## Crystals that contain silicon: elastic constant C11, bulk modulus and mean nearest-neighbour distance

For 15 crystals that contain silicon, the elastic constant C11, bulk modulus and mean nearest-neighbour distance were calculated with PET-OMAD-S in UPET 0.3.1 and collected in the table below.

\begin{tabular}{lrrrr}
\hline
crystal & structure & C11 (GPa) & bulk modulus (GPa) & mean nearest-neighbour distance (Å) \\
\hline
SiSn & rock salt & 170.5 & 73 & 2.79 \\
NbWSi4 & P4/mmm & 309.9 & 185 & 2.62 \\
CaCu2SiTe4 & I-42m & 65.5 & 45 & 2.61 \\
TaMoSi & P-62m & 376.2 & 221 & 2.55 \\
CaSi2 & I4\_1/amd & 104.5 & 64 & 2.55 \\
Si5Sn3 & P-4m2 & 112.2 & 64 & 2.51 \\
Pd2Pt2SiGe3 & I4mm & 240.4 & 153 & 2.50 \\
SiPb3S8 & R-3m & 50.1 & 33 & 2.47 \\
SiAs2 & Pa-3 & 146.7 & 86 & 2.46 \\
Si3Ge5 & P-43m & 114.5 & 72 & 2.41 \\
Nb3VSiC3 & P3m1 & 363.4 & 227 & 2.21 \\
Si4Ge2SnC3 & P3m1 & 188.4 & 118 & 2.01 \\
Si5PbN8 & F-43m & 410.2 & 275 & 1.87 \\
Zr3Si3N8 & P31c & 207.6 & 154 & 1.82 \\
SiO2 & Pa-3 & 646.2 & 330 & 1.82 \\
\hline
\end{tabular}

Where the bulk modulus was higher, the elastic constant C11 was mostly higher too. SiAs2 and SiSn did not fit this. The bulk modulus of SiAs2 was higher (86 GPa against 73 GPa), but its elastic constant C11, 146.7 GPa, was lower than the 170.5 GPa of SiSn. At the two ends of the range of elastic constant C11 stood SiO2 with 646.2 GPa and SiPb3S8 with 50.1 GPa.